Here are 8 point defects in crystals that contain antimony, each with its change in volume per atom and distance to the site's neighbours. The numbers come from calculations with rev-vdW-DF2, run in VASP.

```
crystal     crystal structure                      defect  change in volume (%)  mean distance to neighbours (Å)
GeSnSb4Te8               R-3m                    12.5% As                 −4.68                            2.888
Sb2Te3                   R-3m                    8.33% Si                 −4.08                            2.749
Sb4Te5Se                  R3m                    6.67% As                 −1.82                            2.781
Ge2Sb2Te5               P-3m1                      25% Sn                 −0.89                            3.134
SbSI                     Pnma  Mg-doped, cell of 24 atoms                 −0.44                            2.545
GeBiSb3Te7               P3m1                    3.57% Br                  0.19                            3.159
SbI3Cl8                   P-1                    16.7% Se                  0.65                            2.511
GeSb2Se4                  R3m  Br-doped, cell of 28 atoms                  1.84                            2.856
```

There is no clear link between the change in volume per atom and the distance to the site's neighbours in these crystals.